Table of band gaps for crystals of space group P-43m

For 11 crystals of space group P-43m, the band gaps were calculated at the LAK level using VASP. The results are collected in the following table. These calculations start from structures relaxed with PBE. Note on the columns: the mean atomic mass is obtained from the formula, not from the calculations.

```
crystal   mean atomic mass (u)  band gap (eV)
In4Sb3As                   112            0.0
AlIn3As4                    84            0.9
HfSn3C4                     73            2.5
Al4Sb3As                    69            1.3
GaIn3P4                     67            1.6
Ge7C                        65            0.0
Ga4SbN3                     55            0.0
Ge5C3                       50            0.0
Ga4AsN3                     49            0.0
Ga4PN3                      44            0.4
Mg3ZnO4                     25            3.4
```

Within this set, the mean atomic mass does not follow the band gap in any clear way. For the 3 entries that contain nitrogen, the band gap averages 0.1 eV. For all other entries it averages 1.2 eV.